I calculated the minimum direct gaps of 18 crystals of space group Cm with WC, using GPAW 26.7.0, and collect the results in the table below. For the geometries, I used structures relaxed beforehand with a different method, PBEsol. I obtained the mean atomic mass from the chemical formula alone, not from the calculations.

| crystal | mean atomic mass (u) | minimum direct gap (eV) |
|---|---|---|
| Ge2Bi2Te5 | 133 | 0.3 |
| AlGaTe3 | 96 | 0.5 |
| Al2InSb2As | 81 | 0.5 |
| CdGe2SnN4 | 54 | 0.6 |
| Ge3PbSe4 | 93 | 0.2 |
| Zn4S3O | 47 | 0.7 |
| MgGe2SnN4 | 43 | 1.5 |
| Al4GaSb5 | 79 | 1.1 |
| AlGaInP3 | 51 | 1.6 |
| YGa2N3 | 45 | 1.3 |
| AlGaO3 | 29 | 3.3 |
| Al4GaP5 | 33 | 1.9 |
| Al3InAs3P | 56 | 1.4 |
| AlGaIn2O6 | 42 | 1.9 |
| Ga3SbAsP | 73 | 0.4 |
| Si13Ge | 31 | 0.8 |
| K3TaNb2O9 | 42 | 2.4 |
| Al2Ga3AsP4 | 46 | 1.8 |

Crystals with a higher mean atomic mass tend to have a smaller minimum direct gap, although the trend is not strict. The trend breaks down for Al2Ga3AsP4 relative to Si13Ge. Its mean atomic mass is higher, at 46 u against 31 u, but its minimum direct gap is larger, at 1.8 eV against 0.8 eV.

A further exception is found for Al4GaSb5 and CdGe2SnN4: Al4GaSb5 has the higher mean atomic mass (79 u against 54 u), yet its minimum direct gap of 1.1 eV is larger than the 0.6 eV of CdGe2SnN4. I find the largest minimum direct gap for AlGaO3 (3.3 eV) and the smallest minimum direct gap for Ge3PbSe4 (0.2 eV).